We calculated the density, mean nearest-neighbour distance and formation energy of 18 crystals that contain sulfur with SevenNet-l3i5, using SevenNet, and collected the results in this table. No calculation is needed for the mean atomic mass, since the formula fixes it.

```
crystal,density (g/cm³),mean nearest-neighbour distance (Å),formation energy (eV/atom),mean atomic mass (u)
SnPb3S4 (Pm-3m),6.790,2.98,-0.5073,109
Sn2PbS3 (P-3m1),5.837,2.94,-0.4521,90
CdHgS2 (R3m),5.863,2.58,-0.3907,94
BaHgS2 (R-3m),4.180,2.55,-1.1268,101
GeSb2S4 (R-3m),4.454,2.54,-0.0989,63
MgHg2S3 (P3m1),5.605,2.53,-0.5468,87
TiS (WC type),4.453,2.48,-1.5031,40
Zn2Hg3Se2S3 (R3m),6.383,2.48,-0.3765,99
AlGaIn2S6 (R3),4.202,2.46,-0.6281,52
Zn3HgTeS3 (Cm),5.361,2.44,-0.4967,78
Zn3Cd2Se2S3 (R3m),4.679,2.44,-0.6950,68
Ta2NbMoS8 (Pmmm),5.578,2.43,-0.7452,67
Zn2CdS3 (Cmc2_1),4.256,2.40,-0.7522,57
AlWS4 (Cmmm),4.847,2.35,-0.5172,57
RbHf2AlS5O (Amm2),4.615,2.31,-1.5467,65
Zn3Al2S6 (R3),3.132,2.28,-0.9275,40
Zr2HfTiS2O6 (C2),4.570,2.04,-2.6217,47
MgH2SO5 (C2/c),2.483,1.39,-1.6684,15
```

SnPb3S4 comes out on top for density with 6.790 g/cm³, while MgH2SO5 sits at the bottom with 2.483 g/cm³. The density and the mean atomic mass mostly move together, so a higher density usually means a higher mean atomic mass.

Not every pair fits. The density of AlWS4 is higher than that of BaHgS2 (4.847 g/cm³ against 4.180 g/cm³), and still the mean atomic mass of AlWS4 is lower (57 u against 101 u). The density of BaHgS2 is lower than that of AlWS4, even though its atoms are heavier. The reason is that they take up more room: 39.93 Å³ per atom against 19.36 Å³. Since density is the mean atomic mass divided by the volume per atom, the extra volume more than cancels the extra mass. BaHgS2 and AlGaIn2S6 have nearly the same density (4.180 g/cm³ and 4.202 g/cm³), but clearly different values of mean atomic mass: 101 u and 52 u.